### The formation energy, density and mean nearest-neighbour distance of crystals of space group R3m that contain selenium from calculation

Gathered in the table are 12 crystals of space group R3m that contain selenium, together with their formation energy, density and mean nearest-neighbour distance as calculated with MACE using MACE-MPA-0. Unlike the other entries, the mean atomic mass is taken from the formula rather than from the calculations.

```
crystal      mean atomic mass (u)  formation energy (eV/atom)  density (g/cm³)  mean nearest-neighbour distance (Å)
FeAuSe2                       103                      0.0081            7.123                                2.413
Ge4SeS7                        49                     −0.1765            4.050                                2.439
Hg2TeSe                       152                     −0.1922            7.397                                2.765
CdHg6Te5Se2                   151                     −0.2324            7.090                                2.810
CdHgTeSe                      130                     −0.3827            6.421                                2.764
VTl3SeS3                      105                     −0.6027            6.239                                2.524
Zn7Se5S2                       65                     −0.7411            4.785                                2.435
Mg4Te2SeS                      58                     −1.0758            3.244                                2.623
Mg4Se3S                        46                     −1.2925            2.905                                2.552
Mg5SeS4                        33                     −1.3793            2.270                                2.483
Mg4Se3O                        44                     −1.4127            3.116                                2.384
NaLaSeO                        64                     −2.1901            4.816                                2.638
```

Of the crystals in the table, Hg2TeSe has the highest density, at 7.397 g/cm³, while Mg5SeS4 has the lowest, at 2.270 g/cm³. Taken together, the entries show the density growing with the mean atomic mass in most cases, so that a higher mean atomic mass mostly goes with a higher density.

One pair that goes against it is CdHgTeSe and FeAuSe2. Although CdHgTeSe has the higher mean atomic mass, 130 u compared with 103 u, its density of 6.421 g/cm³ is lower than the 7.123 g/cm³ of FeAuSe2. That CdHgTeSe is less dense than FeAuSe2 even though its atoms are heavier is due to the room they take up, with a volume per atom of 33.59 Å³ compared with 23.94 Å³ for FeAuSe2. Averaged over the 4 crystals that contain magnesium, the density is 2.884 g/cm³, while the other crystals average 5.990 g/cm³.